**Table of minimum direct gaps for crystals that contain tin**

Calculated here with LDA (VWN) in FLEUR: minimum direct gaps of 17 crystals that contain tin, one row per crystal. Structures were relaxed beforehand with rev-vdW-DF2. The mean atomic mass is not a calculated result but follows directly from the formula.

```
crystal     structure  mean atomic mass (u)  minimum direct gap (eV)
SnPbI4           R-3m                 138.9                     1.78
SnPbI4           C2/m                 138.9                     1.80
GeSnBi2Te5        R3m                 138.6                     0.37
SnPbBr4          R-3m                 107.6                     2.02
SnPbBr4          C2/m                 107.6                     2.03
GeSnTeSe       P2_1/m                  99.5                     0.42
SnSe             Cmcm                  98.8                     0.24
SnPbO2           P4mm                  89.5                     1.83
SnPbCl4          R-3m                  78.0                     2.53
SnPbCl4          C2/m                  78.0                     2.57
HfSnS4          P-3m1                  70.9                     1.45
Sn2SeS3          P3m1                  68.8                     0.89
SnO            Cmc2_1                  67.4                     1.60
CdSn3O4          P4mm                  66.6                     1.23
CdSnCl4          C2/m                  62.2                     3.02
MgSn3O4          P4mm                  55.6                     1.80
MgZn2SnO4          Cm                  42.2                     1.63
```

For this set, minimum direct gap shows no obvious dependence on mean atomic mass. As the varied element moves down its group (SnPbCl4 (C2/m) 2.57 eV, SnPbBr4 (C2/m) 2.03 eV, SnPbI4 (C2/m) 1.80 eV), the minimum direct gap drops at each step.